### Volume per atom and density of crystals that contain sulfur

We used VASP 6.6.1 with PBEsol to calculate the volume per atom and density of 8 crystals that contain sulfur. The table shows the values. Mean atomic masses are taken from the formulas, not from the calculations.

| crystal | structure | volume per atom (Å³) | density (g/cm³) | mean atomic mass (u) |
|---|---|---|---|---|
| Lu2VAsS8 | I-4m2 | 23.0 | 4.415 | 61.0 |
| AlIn3S4 | I-42m | 23.2 | 4.470 | 62.5 |
| Ge2SeS | R-3m | 20.2 | 5.256 | 64.1 |
| Nb3CoS6 | P6_322 | 16.0 | 5.510 | 53.0 |
| Zn4SO3 | Pm-3m | 11.3 | 6.251 | 42.7 |
| Hf4TeS7 | R3m | 23.0 | 6.419 | 88.8 |
| Zn3PtSiS2 | R-3m | 16.8 | 6.832 | 69.1 |
| Hg2TeS | Fmmm | 25.2 | 9.244 | 140.2 |

The mean atomic mass tends to be higher in crystals whose volume per atom is larger. An exception is Lu2VAsS8. Its volume per atom is larger than that of Zn3PtSiS2 (23.0 Å³ against 16.8 Å³), but its mean atomic mass is lower: 61.0 u against 69.1 u. Of all entries, Hg2TeS has the largest volume per atom (25.2 Å³). Zn4SO3 has the smallest (11.3 Å³).